For 10 crystals that contain niobium, the table gives density, mean nearest-neighbour distance and formation energy as calculated with PBEsol in VASP. The mean atomic mass needs no calculation of the crystal, since the formula fixes it.

\begin{tabular}{lrrrr}
\hline
crystal & density (g/cm³) & mean nearest-neighbour distance (Å) & formation energy (eV/atom) & mean atomic mass (u) \\
\hline
TiTa2NbC4 (P2/m) & 10.65 & 2.1979 & -0.760 & 68.8 \\
HfNbMo2N4 (P3m1) & 10.42 & 2.1556 & -0.971 & 64.9 \\
Nb2W3 (R-3m) & 15.00 & 2.7441 & -0.070 & 147.5 \\
BaSrZrNbO6 (Pmmm) & 6.08 & 2.1978 & -3.155 & 50.5 \\
Nb2W3 (C2/m) & 15.04 & 2.7475 & -0.068 & 147.5 \\
TaNbAl10 (R-3) & 4.69 & 2.7366 & -0.220 & 45.3 \\
Ba3Sr2Ta2Nb2O15 (P3m1) & 6.88 & 2.0769 & -3.078 & 57.3 \\
CaNbNO2 (P4mm) & 4.44 & 2.0036 & -2.350 & 35.8 \\
ZrHfNbN3 (P-3m1) & 10.01 & 2.2205 & -1.734 & 67.4 \\
Li2MgNb2O7 (I4/mmm) & 4.07 & 2.0107 & -2.514 & 28.0 \\
\hline
\end{tabular}

As a rule, a larger mean nearest-neighbour distance goes with a higher formation energy in this table. BaSrZrNbO6 runs against this: its mean nearest-neighbour distance is larger than that of CaNbNO2 (2.1978 Å against 2.0036 Å), yet its formation energy, -3.155 eV/atom, is lower than the -2.350 eV/atom of CaNbNO2. For the 4 crystals that contain oxygen, the mean formation energy comes to -2.774 eV/atom. The other crystals give a mean of -0.637 eV/atom. With a mean nearest-neighbour distance of 2.1978 Å and 2.2205 Å, BaSrZrNbO6 and ZrHfNbN3 are close, but their formation energy differs clearly, -3.155 eV/atom against -1.734 eV/atom. Of the crystals in the table, Nb2W3 (C2/m) has the highest formation energy, -0.068 eV/atom, and BaSrZrNbO6 the lowest formation energy, -3.155 eV/atom.